### Results for crystals of three elements: volume per atom and minimum direct gap

We computed the volume per atom and minimum direct gap of 11 crystals of three elements at the PBEsol level in ABINIT, and the table gathers the values.

| crystal | volume per atom (Å³) | minimum direct gap (eV) |
|---|---|---|
| CsReS4 (I4_1/amd) | 32.47 | 1.014 |
| GaIn3P4 (P-4m2) | 24.02 | 0.686 |
| AgGaS2 (I-42d) | 21.02 | 0.918 |
| ZrCoBi (half-Heusler) | 19.32 | 1.732 |
| Ca2SO (Pmma) | 17.81 | 0.893 |
| KBrF4 (I4/mcm) | 17.74 | 3.236 |
| SrTiO3 (Imma) | 11.73 | 1.990 |
| Zr3SiO8 (P-4m2) | 10.57 | 1.788 |
| ZrTiO4 (P-4m2) | 10.37 | 2.461 |
| ZrGeO4 (P4/nbm) | 10.24 | 3.658 |
| TiGeO4 (Pnc2) | 9.68 | 2.783 |

On the whole, the minimum direct gap falls as the volume per atom rises. One departure concerns CsReS4 and Ca2SO. With 32.47 Å³, CsReS4 has a larger volume per atom than Ca2SO with 17.81 Å³, but its minimum direct gap is larger: 1.014 eV compared with 0.893 eV.